Calculations with PBEsol in the unnamed code give the formation energy, density and mean nearest-neighbour distance of 9 crystals of space group C2/m, collected in the table below.

\begin{tabular}{lrrr}
\hline
crystal & formation energy (eV/atom) & density (g/cm³) & mean nearest-neighbour distance (Å) \\
\hline
VAu4 & -0.0191 & 17.0 & 2.798 \\
ZrHfCu & -0.0810 & 10.0 & 2.624 \\
Nb2Se5 & -0.3650 & 4.2 & 2.411 \\
Co3Pd2Si10 & -0.4759 & 5.4 & 2.300 \\
LuCN & -0.5694 & 8.7 & 1.671 \\
Ta2Nb3C5 & -0.6600 & 10.6 & 2.213 \\
LuYSc8Ga2N12 & -1.6416 & 5.7 & 2.214 \\
ZrHf2Ti2N5 & -1.8718 & 9.5 & 2.166 \\
SiGeO4 & -2.1612 & 4.8 & 1.802 \\
\hline
\end{tabular}

Where the formation energy is higher, the mean nearest-neighbour distance is mostly larger too. Not every pair fits. With a formation energy of -0.5694 eV/atom, LuCN is ahead of LuYSc8Ga2N12 at -1.6416 eV/atom, but its mean nearest-neighbour distance of 1.671 Å is smaller than the 2.214 Å of LuYSc8Ga2N12. Looking at mean nearest-neighbour distance alone, VAu4 leads with 2.798 Å, and LuCN trails with 1.671 Å.